Using UPET at the PET-MAD-S 1.6+D3(BJ) level, we obtain the maximum shift of a host atom and outward shift of the neighbours for 12 point defects in crystals that contain sulfur. The table below summarizes them.

```
crystal     crystal structure                                                               defect  max. shift of a host atom (Å)  mean outward shift of neighbours (Å)
Sb4Se3S3                   Pm                            S vacancy (site 2 of 6), cell of 39 atoms                          0.773                                -0.163
Ga8Te2Se5S                 Pm                           Se vacancy (site 2 of 5), cell of 31 atoms                          0.432                                -0.140
HfSn3SeS7                P3m1                            S vacancy (site 1 of 7), cell of 35 atoms                          0.320                                 0.290
HfSeS                    P3m1  S vacancy, +1% biaxial strain in the (0001) plane, cell of 26 atoms                          0.301                                 0.301
Al4SeS3                  P3m1                            S vacancy (site 1 of 3), cell of 31 atoms                          0.211                                -0.207
Sn2SeS3                  P3m1                     S-on-Sn antisite (site 2 of 4), cell of 36 atoms                          0.188                                -0.068
WSeS                    P-6m2                                          S vacancy, cell of 23 atoms                          0.085                                 0.044
WMo3Se2S6                Pmm2                   S vacancy (next to 1 Mo and 2 W), cell of 23 atoms                          0.075                                 0.040
In2SeS                    R3m                                   Se-on-S antisite, cell of 28 atoms                          0.037                                 0.032
ZrHf2Se3S3               P3m1                    Zr-on-Hf antisite (site 1 of 2), cell of 36 atoms                          0.033                                 0.019
Mo4Se3S5                   Pm                     Se-on-S antisite (site 4 of 5), cell of 24 atoms                          0.032                                 0.031
MoSeS                   P-6m2                                         Se vacancy, cell of 23 atoms                          0.029                                 0.013
```

Across the table, the outward shift of the neighbours and the maximum shift of a host atom vary without a recognizable pattern. The 3 crystals that contain hafnium have a mean outward shift of the neighbours of 0.203 Å, the others one of -0.046 Å.